For 16 films with (110) faces, we calculated the electron affinity, minimum direct gap and ionisation energy. The calculations used LDA and were carried out in Quantum ESPRESSO. The atomic positions and cells come from an earlier relaxation with PBE.

| crystal | crystal structure | film | electron affinity (eV) | minimum direct gap (eV) | ionisation energy (eV) |
|---|---|---|---|---|---|
| LaH3(110) | Fm-3m | 9.8 Å | 2.10 | 0.6 | 2.7 |
| HfC(110) | zinc blende | 3.6 Å | 3.52 | 0.7 | 4.1 |
| In2SbAs(110) | – | 9 Å, Sb at the surface | 4.25 | 0.4 | 4.7 |
| PbSe(110) | rock salt | 4.4 Å | 3.60 | 1.6 | 5.1 |
| InAs(110) | – | 9 Å, As at the surface | 4.45 | 0.7 | 5.1 |
| InP(110) | zinc blende | 6.3 Å | 4.80 | 1.0 | 5.4 |
| CdTe(110) | zinc blende | 11.7 Å | 4.38 | 1.1 | 5.5 |
| Cd3TeSe2(110) | – | 13 Å, Te at the surface | 4.76 | 0.7 | 5.5 |
| CsRbI2(110) | – | 11 Å, Rb at the surface | 2.37 | 3.1 | 5.5 |
| InN(110) | zinc blende | 7.1 Å | 5.05 | 0.6 | 5.6 |
| Al3PN2(110) | Cmc2_1 | 15.1 Å | 3.62 | 2.5 | 5.9 |
| CdSe(110) | – | 13 Å, Se at the surface | 5.00 | 0.9 | 5.9 |
| CsTlI2(110) | – | 11 Å, Tl at the surface | 3.38 | 2.7 | 6.0 |
| Cd2SeS(110) | – | 9 Å, S at the surface | 4.90 | 1.2 | 6.1 |
| TaAlO4(110) | C2/m | 3.6 Å | 3.57 | 4.1 | 7.7 |
| SiO2(110) | I-4 | 18.8 Å | 4.72 | 3.7 | 8.4 |

There is a clear tendency here. The ionisation energy is usually higher when the minimum direct gap is larger. PbSe(110) and InN(110) go against this tendency. PbSe(110) has the larger minimum direct gap, 1.6 eV against 0.6 eV. Yet its ionisation energy is lower, 5.1 eV against 5.6 eV. Split the table in two. The 4 crystals that contain indium average 0.7 eV in minimum direct gap, and the remaining ones average 1.9 eV.